Minimum direct gap, formation energy and volume per atom in crystals of three elements

The table lists the calculated minimum direct gap, formation energy and volume per atom of 16 crystals of three elements, obtained with PW91 in GPAW 26.7.0.

| crystal | structure | minimum direct gap (eV) | formation energy (eV/atom) | volume per atom (Å³) |
|---|---|---|---|---|
| Al3SbAs2 | I-4m2 | 1.106 | -0.397 | 25.54 |
| LaYF6 | P2/m | 6.597 | -4.119 | 16.44 |
| Zr3HfS8 | P-4m2 | 0.860 | -1.382 | 20.69 |
| GaAlAs2 | P-4m2 | 0.836 | -0.438 | 23.70 |
| CdPb2Se3 | P-3m1 | 0.537 | -0.539 | 27.54 |
| Mg3ZnSe4 | P-6m2 | 0.635 | -1.060 | 24.59 |
| GaAlSb2 | P-4m2 | 0.377 | -0.194 | 29.92 |
| MgSiN2 | I-42d | 3.726 | -1.143 | 10.82 |
| Sc2CdO4 | spinel | 2.822 | -2.899 | 13.21 |
| Al3As2N | I-4m2 | 0.211 | -0.520 | 18.17 |
| SnSiO4 | I-4 | 3.471 | -2.048 | 18.46 |
| GaAlN2 | P-4m2 | 2.601 | -0.914 | 11.38 |
| SiCO4 | F-43m | 5.834 | -1.637 | 13.63 |
| MgSnN2 | I-42d | 1.015 | -0.359 | 14.23 |
| ZrSiC2 | P6_3mc | 0.737 | -0.060 | 13.46 |
| AlGaO3 | Cm | 2.929 | -2.415 | 10.47 |

- Minimum direct gap and formation energy tend to move in opposite directions, a larger minimum direct gap mostly going with a lower formation energy.
- Al3SbAs2 departs from this: its minimum direct gap is larger than that of Mg3ZnSe4 (1.106 eV against 0.635 eV), yet its formation energy is higher (-0.397 eV/atom against -1.060 eV/atom).
- The largest minimum direct gap, 6.597 eV, belongs to LaYF6, the smallest, 0.211 eV, to Al3As2N.
- The mean minimum direct gap is 3.764 eV for the 4 crystals that contain oxygen and 1.603 eV for the remainder.